Calculated values of lattice parameter a and formation energy for 11 crystals of space group Pmn2_1 that contain boron are collected in the table. The calculations used PBEsol in GPAW. Unlike the other columns, the mean atomic mass comes from the formula, not from the calculations.

| crystal | a (Å) | formation energy (eV/atom) | mean atomic mass (u) |
|---|---|---|---|
| ScVB2 | 3.055 | −0.6093 | 29.4 |
| FeNiB2 | 3.071 | −0.3946 | 34.0 |
| FeCoB2 | 2.987 | −0.4336 | 34.1 |
| ZnGeB2C | 2.802 | 0.4697 | 34.3 |
| CoNiB2 | 2.975 | −0.3816 | 34.8 |
| CdGeB2C | 2.827 | 0.5472 | 43.7 |
| HgSiB2C | 2.906 | 0.4305 | 52.5 |
| HgGeB2C | 2.833 | 0.5218 | 61.4 |
| ScTaB2 | 3.133 | −0.6814 | 61.9 |
| Co2W2BP | 3.400 | −0.5008 | 87.9 |
| FeIr2MoB2 | 3.335 | −0.2177 | 93.0 |

On the whole, the crystals with a larger lattice parameter a are those with a lower formation energy, with some exceptions. FeIr2MoB2 runs against this: its lattice parameter a is larger than that of ScVB2 (3.335 Å against 3.055 Å), yet its formation energy, −0.2177 eV/atom, is higher than the −0.6093 eV/atom of ScVB2. Comparing Co2W2BP with ScTaB2 gives a further exception: the lattice parameter a is larger for Co2W2BP (3.400 Å) than for ScTaB2 (3.133 Å), but the formation energy is higher for Co2W2BP (−0.5008 eV/atom) than for ScTaB2 (−0.6814 eV/atom). In the series ZnGeB2C 0.4697 eV/atom, CdGeB2C 0.5472 eV/atom, HgGeB2C 0.5218 eV/atom, one element is replaced by the next one down its group each time, and the formation energy does not change in one direction throughout. Looking at the formation energy alone, the range runs from −0.6814 eV/atom for ScTaB2 to 0.5472 eV/atom for CdGeB2C.